The following table gives the electron affinity, minimum direct gap and ionisation energy of 6 films that contain carbon, as calculated in SIESTA with LDA. Before these calculations, the structures were relaxed with r2SCAN.

| crystal | crystal structure | film | electron affinity (eV) | minimum direct gap (eV) | ionisation energy (eV) |
|---|---|---|---|---|---|
| K2PtC2(11-20) | P-3m1 | 10.2 Å | 1.59 | 0.70 | 2.283 |
| Na2PdC2(11-20) | P-3m1 | 8.9 Å | 3.09 | 0.72 | 3.799 |
| SiC(100) | C2/m | 10.0 Å | 3.67 | 1.26 | 4.451 |
| Ge3C2(110) | Imm2 | 11.4 Å | 4.58 | 0.27 | 4.785 |
| CaCd2C3N6(010) | C2/m | 5.3 Å | 3.07 | 2.59 | 5.500 |
| CaC2(010) | C2/c | 4.1 Å | 2.68 | 3.33 | 5.933 |

- Of the crystals in the table, CaC2(010) has the largest minimum direct gap, at 3.33 eV, and Ge3C2(110) has the smallest, at 0.27 eV.
- In most cases, a larger minimum direct gap goes together with a higher ionisation energy.
- One exception: Na2PdC2(11-20) has a larger minimum direct gap than Ge3C2(110) (0.72 eV against 0.27 eV), while the ionisation energy of Na2PdC2(11-20) is lower (3.799 eV against 4.785 eV).